Exercise: density and maximum zone-centre phonon frequency without LO shift for crystals of four elements

The table lists the density and maximum zone-centre phonon frequency without LO shift of 15 crystals of four elements. All values were calculated with MACE-MPA-0+D3(BJ) in MACE.

```
crystal             density (g/cm³)  max. phonon at Γ, no LO shift (cm⁻¹)
HfTi2Pb3O9 (Cmmm)              8.86                                   814
Bi2SBr2O (P-4m2)               7.39                                   339
LuAl2GaO6 (R3)                 6.59                                   700
NbCu3Te3Se (R3m)               6.35                                   287
Sr2NbBiO6 (I4/m)               6.32                                   727
Sr2HfTiO6 (Pmm2)               6.29                                   799
Sr2ZrSnO6 (P4/m)               5.78                                   724
MgZnCd2O4 (Cm)                 5.54                                   547
MgZnCdO3 (Cm)                  5.19                                   522
Be4CdTe4S (Imm2)               5.09                                   535
BaSrNb4O12 (P2/m)              4.75                                   735
KYTi2O6 (I-42m)                4.64                                   800
HfTiSn2S8 (C2/m)               4.55                                   339
Mg3Zn2Be3S8 (C2/m)             3.09                                   679
AgAuBr2O8 (R3m)                3.07                                   790
```

There is no clear connection between the density and the maximum zone-centre phonon frequency without LO shift in these data. A similar density does not mean a similar maximum zone-centre phonon frequency without LO shift. KYTi2O6 and HfTiSn2S8 show this. Their density values are 4.64 g/cm³ and 4.55 g/cm³. Their maximum zone-centre phonon frequency without LO shift values are 800 cm⁻¹ and 339 cm⁻¹. The mean maximum zone-centre phonon frequency without LO shift is 682 cm⁻¹ for the 11 crystals that contain oxygen. For the others it is 460 cm⁻¹. Of all the crystals, HfTi2Pb3O9 has the highest maximum zone-centre phonon frequency without LO shift. It is 814 cm⁻¹. At the other end stands NbCu3Te3Se, with 287 cm⁻¹.